# Change in volume per atom and density of states near the Fermi level for point defects in crystals that contain tantalum

Each row is one of 12 point defects in crystals that contain tantalum. The columns hold change in volume per atom and density of states near the Fermi level. The values come from PBE+D3(BJ) calculations run in GPAW 26.7.0.

```
crystal     crystal structure                      defect  change in volume (%)  DOS within 0.4 eV of the Fermi level (states/eV per atom)
TaMoSeS3                 P3m1  Bi-doped, cell of 24 atoms                   4.3                                                      0.220
TaNbSe2S2               P-6m2  Sb-doped, cell of 24 atoms                   3.3                                                      0.534
TaNbTe2Se2              P-6m2                      25% In                   2.6                                                      0.695
TaW3S8                  P-6m2                    12.5% Sb                   2.5                                                      0.298
TaTeSe                    R3m                      25% Bi                   1.4                                                      0.705
TaWSe3S                  P3m1                      25% Nb                   0.9                                                      0.472
TaMoSe3S                 P3m1   P-doped, cell of 24 atoms                  -0.1                                                      0.386
TaVS4                   P-6m2  Nb-doped, cell of 24 atoms                  -0.3                                                      0.535
TaSnSe4                 P-3m1  As-doped, cell of 24 atoms                  -0.5                                                      0.387
HfTaW2Se8               P-6m2                     4.17% P                  -0.9                                                      0.346
TaSeS                    P3m1                      25% As                  -1.2                                                      0.734
ScTaTe2Se2               P3m1                    12.5% Bi                  -1.3                                                      0.506
```

The change in volume per atom ranges from -1.3 % for ScTaTe2Se2 with 12.5% Bi to 4.3 % for Bi-doped TaMoSeS3. Sorting by change in volume per atom gives no clear order in density of states near the Fermi level.